For 7 point defects in crystals that contain arsenic, the table gives maximum shift of a host atom and outward shift of the neighbours. The values come from GFN1-xTB calculations that I run in tblite 0.8.0.

| crystal | crystal structure | defect | max. shift of a host atom (Å) | mean outward shift of neighbours (Å) |
|---|---|---|---|---|
| Al5SbAs3P | Cm | Al vacancy (next to 1 As, 1 P and 2 Sb), cell of 29 atoms | 0.690 | -0.349 |
| Al3Ga2As5 | R3m | Al vacancy (site 2 of 3), cell of 29 atoms | 0.172 | -0.120 |
| AlGa7As8 | Cm | Ga vacancy (site 1 of 5), cell of 31 atoms | 0.173 | -0.119 |
| Ga3InAsP3 | Cm | Ga vacancy (site 3 of 3), cell of 31 atoms | 0.105 | -0.046 |
| GaIn4AsP4 | R3m | As-on-P antisite (site 3 of 4), cell of 30 atoms | 0.046 | 0.039 |
| Al4Ga2As5P | P3m1 | As-on-Ga antisite (site 1 of 2), cell of 36 atoms | 0.552 | 0.156 |
| BAs | zinc blende | As-on-B antisite, cell of 54 atoms | 0.309 | 0.309 |

In this table, the outward shift of the neighbours does not follow the maximum shift of a host atom in any clear way. The Al vacancy in Al5SbAs3P has the smallest outward shift of the neighbours, -0.349 Å, and the As-on-B antisite in BAs the largest, 0.309 Å.